Data on density of states near the Fermi level, surface energy and work function for films with (111) faces

Calculations with PBEsol in ABINIT supplied the density of states near the Fermi level, surface energy and work function shown here for 7 films with (111) faces.

| crystal | crystal structure | film | DOS within 0.2 eV of the Fermi level (states/eV per atom) | surface energy (J/m²) | work function (eV) |
|---|---|---|---|---|---|
| Ta3Cu(111) | Cu3Au type | 7.0 Å | 1.030 | 2.53 | 4.731 |
| Al(111) | fcc | 16.3 Å | 0.434 | 1.02 | 4.113 |
| W(111) | bcc | 6.4 Å | 0.933 | 4.05 | 4.175 |
| Rh(111) | fcc | 10.9 Å | 1.531 | 2.44 | 5.317 |
| Sc3Al(111) | Cu3Au type | 12.6 Å | 1.527 | 1.40 | 3.808 |
| Au(111) | fcc | 14.2 Å | 0.296 | 1.02 | 5.340 |
| Al2Pt(111) | antifluorite | 6.8 Å | 0.445 | 1.35 | 4.121 |

In general, a higher density of states near the Fermi level goes with a higher surface energy in this table. For Rh(111) (density of states near the Fermi level 1.531 states/eV per atom, surface energy 2.44 J/m²) and W(111) (density of states near the Fermi level 0.933 states/eV per atom, surface energy 4.05 J/m²), the tendency fails: the higher density of states near the Fermi level belongs to Rh(111), yet its surface energy is lower.